## Calculated density of states near the Fermi level, surface energy and work function for films with (110) faces that contain gold

Listed below are the density of states near the Fermi level, surface energy and work function of 9 films with (110) faces that contain gold. All values were calculated with PBE using SIESTA.

| crystal | crystal structure | film | DOS within 0.2 eV of the Fermi level (states/eV per atom) | surface energy (J/m²) | work function (eV) |
|---|---|---|---|---|---|
| ZrMnInAu(110) | P4mm | 7.4 Å | 0.861 | 1.11 | 3.928 |
| Zn2CoAu(110) | P4/mmm | 4.4 Å | 0.891 | 1.41 | 4.078 |
| In2Au(110) | antifluorite | 7.1 Å | 0.402 | 0.57 | 3.871 |
| LaAu2Sn(110) | Heusler | 10.3 Å | 0.474 | 0.90 | 3.441 |
| NiAu(110) | P4/mmm | 6.3 Å | 1.461 | 1.65 | 4.855 |
| CrAu4(110) | I4/m | 4.6 Å | 0.463 | 1.29 | 4.877 |
| La2ZnAu(110) | P4/mmm | 8.0 Å | 1.116 | 0.99 | 2.328 |
| InAuSn(110) | C2/m | 10.7 Å | 0.462 | 0.63 | 3.974 |
| Ni2AuSn(110) | Heusler | 6.6 Å | 0.801 | 1.25 | 4.617 |

A tendency is seen for the surface energy to be higher in crystals whose density of states near the Fermi level is higher. La2ZnAu(110) does not follow this tendency. Compared with CrAu4(110), it has the higher density of states near the Fermi level (1.116 states/eV per atom against 0.463 states/eV per atom), but the lower surface energy (0.99 J/m² against 1.29 J/m²). A similar density of states near the Fermi level does not imply a similar surface energy: CrAu4(110) and InAuSn(110) have 0.463 states/eV per atom and 0.462 states/eV per atom but 1.29 J/m² and 0.63 J/m².